Calculated values of substitution energy, distance to the site's neighbours and change in volume per atom follow for 8 point defects in crystals that contain tin. Method: SevenNet-l3i5. Program: SevenNet 0.13.0.

```
crystal    crystal structure                      defect  substitution energy (eV)  mean distance to neighbours (Å)  change in volume (%)
CaLa2SnO6                R-3  Sb-doped, cell of 40 atoms                       1.3                             2.03                  -0.7
HfGeSn2N4                 Cm  Sb-doped, cell of 32 atoms                       1.8                             2.16                   2.8
GeSn3O8                 Pmmm   F-doped, cell of 24 atoms                      -0.3                             2.20                   3.7
SiGeSn2                 P3m1  Sb-doped, cell of 32 atoms                       0.1                             2.86                   1.9
SnPb2Se3               P-3m1  Au-doped, cell of 24 atoms                       1.4                             2.94                  -2.7
PtSn2               fluorite  Au-doped, cell of 24 atoms                       1.0                             2.94                   1.4
La3SnO3                 C2/m  Se-doped, cell of 28 atoms                       3.3                             2.94                   3.7
LaSn3             Cu3Au type  Sr-doped, cell of 32 atoms                       0.8                             3.42                   0.5
```

The distance to the site's neighbours ranges from 2.03 Å for Sb-doped CaLa2SnO6 to 3.42 Å for Sr-doped LaSn3. Knowing the distance to the site's neighbours of a crystal in this table does not help predict its change in volume per atom.